Calculated electron affinity, ionisation energy and minimum direct gap for films with (11-20) faces

The table below lists the electron affinity, ionisation energy and minimum direct gap of 8 films with (11-20) faces, all calculated with PBE in CP2K 2026.2.

| crystal | crystal structure | film | electron affinity (eV) | ionisation energy (eV) | minimum direct gap (eV) |
|---|---|---|---|---|---|
| Al3In2SbAs4(11-20) | R3m | 4.3 Å | 3.692 | 5.402 | 1.798 |
| SiGe2Sn(11-20) | P3m1 | 4.2 Å, H-capped | 2.674 | 5.143 | 2.820 |
| Si2Sn(11-20) | P-3m1 | 6.2 Å, H-capped | 3.230 | 4.766 | 1.536 |
| Ga2S3(11-20) | R-3c | 9.3 Å | 5.507 | 6.162 | 0.655 |
| TlBiS2(11-20) | R-3m | 4.2 Å | 3.038 | 4.988 | 2.107 |
| SnPbTeS(11-20) | R3m | 6.6 Å | 3.954 | 4.398 | 0.699 |
| Pb3TeSeS(11-20) | P3m1 | 6.6 Å | 3.839 | 4.479 | 0.868 |
| GaInBiAs(11-20) | R3m | 8.9 Å | 3.834 | 4.365 | 0.531 |

The minimum direct gap and the electron affinity broadly move in opposite directions here, with a larger minimum direct gap typically paired with a smaller electron affinity. The tendency does not hold for SnPbTeS(11-20) and GaInBiAs(11-20). Although the minimum direct gap of SnPbTeS(11-20) is larger (0.699 eV against 0.531 eV), its electron affinity is larger than that of GaInBiAs(11-20) (3.954 eV against 3.834 eV). Looking at the minimum direct gap, the values span from 0.531 eV for GaInBiAs(11-20) to 2.820 eV for SiGe2Sn(11-20).